Table of formation energy and effective electron mass for crystals of space group P2_1

This table contains calculated formation energy and effective electron mass for 11 crystals of space group P2_1. Method: r2SCAN. Code: the unnamed code. The column of mean atomic mass is obtained directly from the composition.

```json
[
  {"crystal": "ZnH4SeN2", "formation energy (eV/atom)": -0.2993, "electron mass (mₑ)": 0.48, "mean atomic mass (u)": 22},
  {"crystal": "Mg2SiGeN4", "formation energy (eV/atom)": -1.0466, "electron mass (mₑ)": 0.32, "mean atomic mass (u)": 26},
  {"crystal": "Mg2AlInP2O10", "formation energy (eV/atom)": -2.6616, "electron mass (mₑ)": 0.56, "mean atomic mass (u)": 26},
  {"crystal": "ZnTeH4N2", "formation energy (eV/atom)": -0.2284, "electron mass (mₑ)": 0.44, "mean atomic mass (u)": 28},
  {"crystal": "SiGeN2O", "formation energy (eV/atom)": -1.2404, "electron mass (mₑ)": 0.42, "mean atomic mass (u)": 29},
  {"crystal": "Mg2SiSnN4", "formation energy (eV/atom)": -0.9023, "electron mass (mₑ)": 0.30, "mean atomic mass (u)": 31},
  {"crystal": "SnSiO4", "formation energy (eV/atom)": -2.1956, "electron mass (mₑ)": 0.58, "mean atomic mass (u)": 35},
  {"crystal": "HfSi2GeO8", "formation energy (eV/atom)": -2.7767, "electron mass (mₑ)": 0.62, "mean atomic mass (u)": 36},
  {"crystal": "YNbO4", "formation energy (eV/atom)": -3.3660, "electron mass (mₑ)": 1.77, "mean atomic mass (u)": 41},
  {"crystal": "HfSiO4", "formation energy (eV/atom)": -3.1903, "electron mass (mₑ)": 0.64, "mean atomic mass (u)": 45},
  {"crystal": "HfTiSe4", "formation energy (eV/atom)": -1.2382, "electron mass (mₑ)": 0.74, "mean atomic mass (u)": 90}
]
```

The effective electron mass ranges from 0.30 mₑ for Mg2SiSnN4 to 1.77 mₑ for YNbO4. Crystals with a larger effective electron mass tend to have a higher mean atomic mass. Counter to this, ZnH4SeN2 combines a larger effective electron mass than Mg2SiSnN4 (0.48 mₑ against 0.30 mₑ) with a lower mean atomic mass (22 u against 31 u).